## Computed volume per atom, density, bulk modulus and estimated Vickers hardness of crystals that contain arsenic

The table lists the volume per atom, density, bulk modulus and estimated Vickers hardness of 8 crystals that contain arsenic, which we calculate with SG4 in VASP 6.6.1.

| crystal | structure | volume per atom (Å³) | density (g/cm³) | bulk modulus (GPa) | estimated Vickers hardness (GPa) |
|---|---|---|---|---|---|
| In2SbAs | Pmm2 | 31.22 | 5.670 | 48.6 | 3.33 |
| In2SbAs | Pmn2_1 | 31.21 | 5.670 | 48.7 | 3.33 |
| In2SbAs | P-4m2 | 31.27 | 5.660 | 48.8 | 3.29 |
| InAs | zinc blende | 28.15 | 5.596 | 56.2 | 3.87 |
| Ga2In5As7 | R3m | 26.56 | 5.529 | 58.9 | 4.12 |
| Al4GaSb2As3 | I-4m2 | 25.02 | 4.286 | 64.9 | 5.09 |
| Al4GaAs3P2 | I-4m2 | 21.70 | 3.554 | 78.4 | 6.28 |
| Al4GaAs3N2 | I-4m2 | 17.03 | 4.197 | 105.0 | 7.45 |

The table places Al4GaAs3N2 at the top in estimated Vickers hardness, with 7.45 GPa, and In2SbAs (P-4m2) at the bottom, with 3.29 GPa. Crystals with a larger volume per atom mostly have a lower estimated Vickers hardness. For the 5 crystals that contain indium, the mean estimated Vickers hardness is 3.59 GPa, while the remaining crystals average 6.27 GPa.